For 13 crystals that contain tungsten I have put together the mean nearest-neighbour distance, density and formation energy below. None of these numbers are measured. They come from PBEsol calculations run in the unnamed code. The mean atomic mass column did not need any calculation, since it comes straight from the chemical formula.

| crystal | structure | mean nearest-neighbour distance (Å) | density (g/cm³) | mean atomic mass (u) | formation energy (eV/atom) |
|---|---|---|---|---|---|
| Mg2CdWTe6 | Pmmn | 2.760 | 5.8 | 111.05 | -0.0813 |
| WMo | Pmm2 | 2.719 | 15.0 | 139.90 | -0.0060 |
| W2B | I4/mcm | 2.374 | 17.3 | 126.16 | -0.3026 |
| TiWO5 | Pmc2_1 | 1.784 | 4.6 | 44.53 | -2.3946 |
| PtW | R-3m | 2.773 | 20.7 | 189.46 | -0.0706 |
| NbWSiGe | Pmm2 | 2.571 | 10.1 | 94.37 | -0.1733 |
| Zr3WO8 | P1 | 2.049 | 7.2 | 48.79 | -3.0094 |
| TiNb2WS8 | Cm | 2.320 | 4.5 | 56.17 | -0.8478 |
| WP2 | Pa-3 | 2.338 | 8.1 | 81.93 | 0.3457 |
| VRu2WO8 | Cmmm | 1.925 | 7.6 | 47.08 | -1.6936 |
| TaWMo | Fmm2 | 2.713 | 15.8 | 153.58 | -0.0812 |
| NbAl2Co8W | P3m1 | 2.408 | 9.5 | 66.85 | -0.1958 |
| WMoB8 | Pmmm | 1.864 | 7.2 | 36.63 | -0.1869 |

As a rough guide, the crystals whose density is higher are mostly also the ones whose mean atomic mass is higher. An example that does not fit is WMoB8, whose density of 7.2 g/cm³ is higher than the 4.5 g/cm³ of TiNb2WS8, while its mean atomic mass, at 36.63 u, is lower than the 56.17 u of TiNb2WS8.

TiNb2WS8 has the heavier atoms, yet it is the less dense of the two. That is because its volume per atom is larger: 20.90 Å³ for TiNb2WS8 compared with 8.42 Å³ for WMoB8. Since density is mean atomic mass divided by volume per atom, this is enough to account for it. Averaged over the 3 crystals that contain oxygen, the density is 6.5 g/cm³. For the remaining crystals the mean is 11.4 g/cm³. Of the crystals in the table, PtW has the highest density (20.7 g/cm³) and TiNb2WS8 the lowest density (4.5 g/cm³).